Films that contain oxygen and their electron affinity, ionisation energy and band gap

Below, 6 films that contain oxygen are compared by their electron affinity, ionisation energy and band gap. Every entry is a calculated result, obtained with revPBE in SIESTA 5.4.2. Each crystal structure had first been relaxed using r2SCAN.

```
crystal         crystal structure    film  electron affinity (eV)  ionisation energy (eV)  band gap (eV)
Na3PN2O6(010)                Imm2  15.7 Å                   2.610                    4.95            2.3
NbAlO4(010)                  Pbcn   5.6 Å                   3.393                    7.20            3.8
ZrSO(101)                  P4/nmm   9.3 Å                   3.696                    5.09            1.4
Sc2TaNbO8(001)               Immm   3.4 Å                   3.845                    5.92            2.1
CdSnO3(11-20)                 R-3   5.5 Å                   4.827                    6.30            1.5
HfSnO4(110)                I4_1md   9.7 Å                   5.045                    7.53            2.5
```

The ionisation energy ranges from 4.95 eV for Na3PN2O6(010) to 7.53 eV for HfSnO4(110). Crystals with a higher ionisation energy tend to have a larger electron affinity as well. NbAlO4(010) and Sc2TaNbO8(001) run against this tendency. NbAlO4(010) has the higher ionisation energy (7.20 eV against 5.92 eV), yet its electron affinity is smaller (3.393 eV against 3.845 eV).